Calculated mean nearest-neighbour distance, band gap and Poisson's ratio of crystals that contain phosphorus

The following data cover 6 crystals that contain phosphorus. Their mean nearest-neighbour distance, band gap and Poisson's ratio were calculated with r2SCAN+D4, using VASP 6.6.1.

\begin{tabular}{lrrrr}
\hline
crystal & structure & mean nearest-neighbour distance (Å) & band gap (eV) & Poisson's ratio \\
\hline
AlGaIn2As2P2 & Pmm2 & 2.4463 & 1.208 & 0.2737 \\
GaP & zinc blende & 2.3518 & 1.837 & 0.2388 \\
AlP & zinc blende & 2.3624 & 1.906 & 0.2636 \\
In2AsP & R-3m & 2.7652 & 0.000 & 0.3059 \\
InP & zinc blende & 2.5482 & 1.098 & 0.2829 \\
AlB2AsP2 & I-4m2 & 2.0826 & 0.875 & 0.1951 \\
\hline
\end{tabular}

Every crystal holds the same rank in Poisson's ratio as in mean nearest-neighbour distance. Of the crystals listed, In2AsP has the highest Poisson's ratio (0.3059) and AlB2AsP2 the lowest Poisson's ratio (0.1951).